Here we give the formation energy and mean nearest-neighbour distance of 9 crystals of space group P3m1. The values come from PBEsol calculations in VASP. The mean atomic mass comes from the formula alone, not from the calculations.

| crystal | mean atomic mass (u) | formation energy (eV/atom) | mean nearest-neighbour distance (Å) |
|---|---|---|---|
| Al2B6AsP7 | 25.66 | -0.20 | 2.030 |
| Zn3CdSe4 | 78.05 | -0.62 | 2.465 |
| MgCd7Se2S6 | 72.59 | -0.70 | 2.526 |
| Al2CuPt | 78.15 | -0.26 | 2.532 |
| FeNiPt2 | 126.17 | -0.04 | 2.533 |
| Cd4Pb2Se3S3 | 99.76 | -0.47 | 2.617 |
| Mg2Zn3CdTe6 | 93.56 | -0.51 | 2.683 |
| EuSiSb2 | 105.89 | 0.00 | 2.703 |
| Hf2Ta | 179.31 | 0.14 | 2.867 |

The formation energy and the mean atomic mass tend to rise together. A higher formation energy usually comes with a higher mean atomic mass. Compare Al2B6AsP7 and Mg2Zn3CdTe6: formation energy -0.20 eV/atom and -0.51 eV/atom, mean atomic mass 25.66 u and 93.56 u. Here the crystal with the higher formation energy has the lower mean atomic mass, against the trend. The formation energy ranges from -0.70 eV/atom for MgCd7Se2S6 to 0.14 eV/atom for Hf2Ta. Group the crystals that contain cadmium. There are 4 of them, with a mean formation energy of -0.57 eV/atom. The others average -0.07 eV/atom.